Below are calculated values of the minimum direct gaps for 13 crystals that contain sodium. The method throughout was LDA, run in VASP. Before these calculations, all structures were relaxed with PBEsol. The column of mean atomic mass comes from the chemical formula, not from the calculations.

<table>
<tr><th>crystal</th><th>minimum direct gap (eV)</th><th>mean atomic mass (u)</th></tr>
<tr><td>NaLaO2 (R-3m)</td><td>4.29</td><td>48.5</td></tr>
<tr><td>NaNO3 (R-3c)</td><td>3.20</td><td>17.0</td></tr>
<tr><td>NaLi5P2 (P3m1)</td><td>1.63</td><td>15.0</td></tr>
<tr><td>Na2TaNbO6 (R-3)</td><td>2.30</td><td>41.6</td></tr>
<tr><td>BaNaCeAsO6 (F-43m)</td><td>1.71</td><td>47.1</td></tr>
<tr><td>NaAsF6 (Fm-3m)</td><td>4.94</td><td>26.5</td></tr>
<tr><td>Na3AsS4 (I-43m)</td><td>1.30</td><td>34.0</td></tr>
<tr><td>Na3AlSeC (Ima2)</td><td>0.90</td><td>31.2</td></tr>
<tr><td>NaIO2F2 (Cmcm)</td><td>4.25</td><td>36.6</td></tr>
<tr><td>NaBiS2 (R-3m)</td><td>1.48</td><td>74.0</td></tr>
<tr><td>BaNaCePO6 (F-43m)</td><td>1.36</td><td>42.7</td></tr>
<tr><td>NaLaTi2O6 (I-42m)</td><td>2.00</td><td>35.4</td></tr>
<tr><td>NaTaO3 (R3c)</td><td>2.71</td><td>50.4</td></tr>
</table>

No obvious pattern links the minimum direct gap of these crystals to their mean atomic mass. The largest minimum direct gap in the table belongs to NaAsF6 (4.94 eV), and the smallest to Na3AlSeC (0.90 eV).